# Mean nearest-neighbour distance and formation energy in crystals of space group P2/m that contain selenium, computed values

We ran PBE+D3(BJ) calculations in GPAW for 9 crystals of space group P2/m that contain selenium. The table shows the resulting mean nearest-neighbour distance and formation energy. The mean atomic mass does not come from the calculations. You can get it from the formula alone.

```
crystal    mean atomic mass (u)  mean nearest-neighbour distance (Å)  formation energy (eV/atom)
GeSeS                      61.2                                2.473                       -0.26
NbPtSe2S2                  85.0                                2.475                       -0.55
TiSnSe2S2                  64.8                                2.526                       -0.80
VSnSe4                     80.9                                2.539                       -0.45
TaSnSe2S2                  87.0                                2.553                       -0.68
Ga4Te3Se3                  89.9                                2.606                       -0.31
GeSnSe4                    84.5                                2.620                       -0.25
HfSnSe4                   102.2                                2.688                       -0.80
Sb4Te3Se3                 110.7                                2.896                       -0.19
```

Split the table into two groups. The 5 crystals that contain tin have a mean formation energy of -0.60 eV/atom. The rest have a mean of -0.33 eV/atom. Plot mean nearest-neighbour distance against formation energy for these crystals. The points show no clear pattern.